Here are 13 crystals of space group C2/m that contain ruthenium with their densities of states near the Fermi level. The values come from r2SCAN calculations run in VASP. The geometries used here were relaxed with PBEsol first. The mean atomic mass column isn't a calculated result. It follows directly from the formula.

| crystal | DOS within 0.2 eV of the Fermi level (states/eV per atom) | mean atomic mass (u) |
|---|---|---|
| Sr2ZrRuO6 | 0.254 | 46 |
| AlRuSb2O6 | 0.192 | 47 |
| Sr2HfRuO6 | 0.264 | 55 |
| Fe6Ru | 0.674 | 62 |
| AlRuBi2O6 | 0.187 | 64 |
| Co5Ru | 0.779 | 66 |
| SrHfRu4Si4 | 0.444 | 78 |
| CoRu3 | 1.017 | 91 |
| Ru3Mo5 | 0.941 | 98 |
| RhRu5 | 0.994 | 101 |
| Ta2Co3RhRu2 | 0.855 | 105 |
| Ta4Ru2N3 | 0.565 | 108 |
| Ta2Co3PtRu2 | 0.796 | 117 |

The density of states near the Fermi level runs from 0.187 states/eV per atom for AlRuBi2O6 up to 1.017 states/eV per atom for CoRu3. On the whole, mean atomic mass goes up with density of states near the Fermi level: where the density of states near the Fermi level is higher, the mean atomic mass tends to be higher too. CoRu3 and Ta4Ru2N3 go against this. CoRu3 has the higher density of states near the Fermi level of the two (1.017 states/eV per atom against 0.565 states/eV per atom), yet its mean atomic mass is lower: 91 u against 108 u. RhRu5 and Ta2Co3PtRu2 are another exception: RhRu5 has the higher density of states near the Fermi level (0.994 states/eV per atom against 0.796 states/eV per atom), yet its mean atomic mass is lower (101 u against 117 u). 4 of the crystals contain oxygen. Their density of states near the Fermi level averages 0.224 states/eV per atom, while the others come to 0.785 states/eV per atom.